### Crystals that contain sodium: minimum direct gaps

For 8 crystals that contain sodium, the minimum direct gaps were calculated with PBE in FLEUR MaX-R8.1. The results are listed in the table below. Before these calculations, the structures had been relaxed with a different method, PBEsol. The mean atomic mass is not a calculated result. It follows directly from the chemical formula.

\begin{tabular}{lrr}
\hline
crystal & minimum direct gap (eV) & mean atomic mass (u) \\
\hline
NaSr2AsCl2 (P-6m2) & 0.228 & 57.34 \\
Na2O (Pn-3m) & 0.667 & 20.66 \\
Na2NiO2 (Immm) & 1.189 & 27.33 \\
K5NaSe3 (P-62m) & 1.223 & 50.60 \\
NaAgF2 (R-3m) & 1.713 & 42.21 \\
Na2O (antifluorite) & 2.028 & 20.66 \\
Na2ScAgF6 (Fm-3m) & 2.156 & 31.28 \\
NaAgCl2 (R-3m) & 2.651 & 50.44 \\
\hline
\end{tabular}

The minimum direct gap ranges from 0.228 eV for NaSr2AsCl2 to 2.651 eV for NaAgCl2. Sorted by mean atomic mass, the crystals show no systematic order in minimum direct gap. Similar mean atomic masses do not imply similar minimum direct gaps. K5NaSe3 has a mean atomic mass of 50.60 u and NaAgCl2 one of 50.44 u, yet their minimum direct gaps are 1.223 eV and 2.651 eV.